The table lists the elastic constant C13, density and volume per atom of 12 crystals of space group P4/mmm, calculated with optB88-vdW in SIESTA.

```
crystal   C13 (GPa)  density (g/cm³)  volume per atom (Å³)
ZrTiN2        112.6              6.3                 11.07
ZrHfN2        108.1             10.3                 12.00
HfGeN2        106.1              9.5                 12.21
ReTcO6         50.8              5.9                 13.46
Y2PN           44.1              4.9                 18.99
SrCuO2         43.0              5.6                 13.57
La2PN          37.9              5.7                 23.64
Li5AgSO2       35.8              2.8                 13.62
Rb2Sn2O5       35.3              5.3                 17.12
SrZnO2         28.3              5.4                 14.17
Li2PbAsN       25.0              6.0                 17.07
NaBi           15.1              6.6                 29.07
```

Of all crystals in the table, ZrTiN2 has the highest elastic constant C13, at 112.6 GPa. NaBi has the lowest, at 15.1 GPa. There is a tendency for the volume per atom to be smaller in crystals whose elastic constant C13 is higher. One exception is Y2PN. Its elastic constant C13 is higher than that of Li5AgSO2 (44.1 GPa against 35.8 GPa), but its volume per atom, 18.99 Å³, is larger than that of Li5AgSO2, 13.62 Å³. The 6 crystals that contain nitrogen have a mean elastic constant C13 of 72.3 GPa. For the others, the mean is 34.7 GPa.